**Calculated minimum direct gap and maximum zone-centre phonon frequency without LO shift of crystals that contain strontium**

Here the calculated minimum direct gap and maximum zone-centre phonon frequency without LO shift are shown for 7 crystals that contain strontium. The values come from PBE+D3(BJ) calculations carried out in Quantum ESPRESSO. These results do not tell whether every crystal listed can actually be made. Some are known only from calculations.

```
crystal	minimum direct gap (eV)	max. phonon at Γ, no LO shift (cm⁻¹)
SrHI (P4/nmm)	3.13	882.4
SrBiS2F (P4/nmm)	0.86	371.6
Na4SrTe2F2 (P4/mmm)	0.84	249.1
SrHCl (P4/nmm)	4.03	963.4
SrO2 (I4/mmm)	3.07	902.9
SrHBr (P4/nmm)	3.68	920.3
Na4SrS2F2 (P4/mmm)	1.81	320.3
```

The maximum zone-centre phonon frequency without LO shift ranges from 249.1 cm⁻¹ for Na4SrTe2F2 to 963.4 cm⁻¹ for SrHCl. In this table, a larger minimum direct gap mostly goes along with a higher maximum zone-centre phonon frequency without LO shift.

SrO2 and SrHI are one counterexample. The minimum direct gap of SrHI (3.13 eV) is larger than that of SrO2 (3.07 eV), but the maximum zone-centre phonon frequency without LO shift of SrHI (882.4 cm⁻¹) is lower than that of SrO2 (902.9 cm⁻¹). The series SrHCl 963.4 cm⁻¹, SrHBr 920.3 cm⁻¹, SrHI 882.4 cm⁻¹ differs only in one element, taken further down the same group each time. Along it, the maximum zone-centre phonon frequency without LO shift decreases at every step.